## Computed net spin moment per atom and maximum atomic orbital moment of crystals that contain nickel

For 12 crystals that contain nickel, the net spin moment per atom and maximum atomic orbital moment given here were obtained from calculations with PBEsol+SOC, performed in VASP 6.6.1. Prior to these calculations, the structures were relaxed with r2SCAN. The mean atomic mass follows from the formula of each compound and is included for reference, not as a calculated result.

| crystal | net moment per atom (μB) | max. orbital moment of an atom (μB) | mean atomic mass (u) |
|---|---|---|---|
| Mg4NiO5 (C2/m) | 0.200 | 0.132 | 23.59 |
| NiCu3O4 (Fmmm) | 0.077 | 0.011 | 39.17 |
| FeNi3 (Cu3Au type) | 1.176 | 0.056 | 57.98 |
| MnCo5Ni2 (I4/mmm) | 1.542 | 0.079 | 58.37 |
| FeCo4Ni4 (I4/mmm) | 1.290 | 0.076 | 58.48 |
| Co7Ni2 (P-31m) | 1.400 | 0.070 | 58.88 |
| GaNi3 (Cu3Au type) | 0.182 | 0.016 | 61.45 |
| GaNi9Ge2 (P-3m1) | 0.051 | 0.006 | 61.93 |
| Al2Ni2Cu3Ag3 (Pm) | 0.042 | 0.025 | 68.56 |
| Ni2Ru2SiGe (P4mm) | 0.250 | 0.047 | 70.04 |
| Ni7W (Fm-3m) | 0.067 | 0.033 | 74.34 |
| CoNiPt2 (P4/mmm) | 0.844 | 0.118 | 126.95 |

The values of the maximum atomic orbital moment span the interval between 0.006 μB, found for GaNi9Ge2, and 0.132 μB, found for Mg4NiO5. As a rule, though with some deviations, the crystals whose maximum atomic orbital moment is larger are also those whose net spin moment per atom is larger. One deviation concerns Mg4NiO5 and Co7Ni2. The maximum atomic orbital moment is larger for Mg4NiO5, at 0.132 μB against 0.070 μB, but the net spin moment per atom of Mg4NiO5, 0.200 μB, is smaller than that of Co7Ni2, 1.400 μB. Among the crystals in the table, 4 contain cobalt. Their mean maximum atomic orbital moment is 0.086 μB, compared with 0.041 μB for the remainder.